The band gaps given here for 9 crystals that contain niobium were obtained by calculation, using PBE as implemented in GPAW. The calculations use structures that had first been relaxed with PBEsol. The mean atomic mass in the table is not a result of the calculations. It follows directly from the chemical formula.

| crystal | structure | mean atomic mass (u) | band gap (eV) |
|---|---|---|---|
| Nb2CN | P4/mmm | 52.96 | 0.00 |
| ZrNbN2 | P4/mmm | 53.04 | 0.00 |
| Nb3Si5Ge4C4 | Pm | 47.36 | 0.00 |
| LiNbS3 | R-3 | 39.21 | 0.92 |
| K2TaNbO6 | P4/mmm | 44.80 | 1.62 |
| MgTaNbO6 | P4_2nm | 43.79 | 2.36 |
| LiNbAlBiO6 | Pm | 43.18 | 2.85 |
| TaNbAl2O8 | Pnc2 | 37.98 | 3.02 |
| Na2Li2Ta3NbO12 | R3 | 44.38 | 3.24 |

As a general tendency, the band gap is smaller where the mean atomic mass is higher. Not every pair follows the trend. Na2Li2Ta3NbO12, whose mean atomic mass is higher than that of LiNbS3 (44.38 u versus 39.21 u), has a band gap of 3.24 eV, which is larger than the 0.92 eV found for LiNbS3. The mean atomic mass hardly separates K2TaNbO6 (44.80 u) from Na2Li2Ta3NbO12 (44.38 u), whereas the band gap does: 1.62 eV for K2TaNbO6 and 3.24 eV for Na2Li2Ta3NbO12.